### The net spin moment per atom, degree of spin polarisation near the Fermi level and density of states near the Fermi level of crystals of two elements from calculation

Using SIESTA and LDA, we determined the net spin moment per atom, degree of spin polarisation near the Fermi level and density of states near the Fermi level of 8 crystals of two elements. The table summarizes these results. Structural relaxation had been performed beforehand with r2SCAN. The mean atomic mass was not a result of the calculations but followed from the chemical formula.

| crystal | structure | net moment per atom (μB) | degree of spin polarisation (%) | DOS within 0.2 eV of the Fermi level (states/eV per atom) | mean atomic mass (u) |
|---|---|---|---|---|---|
| Ni7Sb | Fm-3m | 0.224 | 50.1 | 1.44 | 67 |
| Co7Ir3 | P3m1 | 1.115 | 15.6 | 1.11 | 99 |
| TiCu2 | Cmcm | 0.234 | 11.4 | 1.01 | 58 |
| MnIr | Cmmm | 1.772 | 11.9 | 1.00 | 124 |
| CoRu7 | P-6m2 | 0.117 | 0.3 | 0.91 | 96 |
| Mn2N | P-31m | 1.259 | 9.7 | 0.90 | 41 |
| CoCu8 | I4/mmm | 0.119 | 56.4 | 0.73 | 63 |
| VO2 | rutile | 0.318 | 73.2 | 0.57 | 28 |

The net spin moment per atom ranged from 0.117 μB for CoRu7 to 1.772 μB for MnIr. No clear relation between the net spin moment per atom and the mean atomic mass was found in this table.